Maximum atomic spin moment, density of states near the Fermi level and degree of spin polarisation near the Fermi level of crystals of three elements: Calculated Values

The table lists the maximum atomic spin moment, density of states near the Fermi level and degree of spin polarisation near the Fermi level of 11 crystals of three elements, calculated with LDA in CP2K. The crystal structures were relaxed beforehand with PBE+D3(BJ). The mean atomic mass comes from the chemical formula, not from the calculations.

| crystal | mean atomic mass (u) | max. spin moment of an atom (μB) | DOS within 0.2 eV of the Fermi level (states/eV per atom) | degree of spin polarisation (%) |
|---|---|---|---|---|
| Mn2Sb2Te5 (P-3m1) | 110 | 4.58 | 0.21 | 10.44 |
| MnGa2S4 (R3m) | 46 | 4.27 | 0.25 | 11.51 |
| Fe2AsI (P4mm) | 78 | 2.46 | 0.52 | 4.34 |
| Fe2PBr (P4mm) | 56 | 2.37 | 0.60 | 14.23 |
| Fe4Te3Se (P4mm) | 86 | 2.30 | 0.68 | 17.01 |
| Fe2TeSe (P4/nmm) | 80 | 2.19 | 0.76 | 14.08 |
| Fe4Te3S (I4mm) | 80 | 2.11 | 0.79 | 10.55 |
| LaVSe4 (P2/m) | 84 | 1.71 | 0.70 | 62.65 |
| VSn2S6 (C2/m) | 53 | 1.17 | 0.45 | 66.53 |
| VBiSe4 (P-6m2) | 96 | 1.15 | 0.58 | 22.53 |
| VAlTe4 (P-6m2) | 98 | 1.11 | 0.58 | 30.30 |

VSn2S6 has the highest degree of spin polarisation near the Fermi level, 66.53 %, while Fe2AsI has the lowest, 4.34 %. Where the maximum atomic spin moment is larger, the degree of spin polarisation near the Fermi level is usually lower.

Fe2PBr and Fe4Te3S run against this tendency: Fe2PBr has the larger maximum atomic spin moment (2.37 μB against 2.11 μB), yet its degree of spin polarisation near the Fermi level is higher, 14.23 % against 10.55 %. LaVSe4 and VBiSe4 form a further exception. The maximum atomic spin moment of LaVSe4, 1.71 μB, is larger than the 1.15 μB of VBiSe4, but its degree of spin polarisation near the Fermi level, 62.65 %, is higher than the 22.53 % of VBiSe4. The maximum atomic spin moment barely differs between VSn2S6 (1.17 μB) and VBiSe4 (1.15 μB), while the degree of spin polarisation near the Fermi level does: 66.53 % against 22.53 %.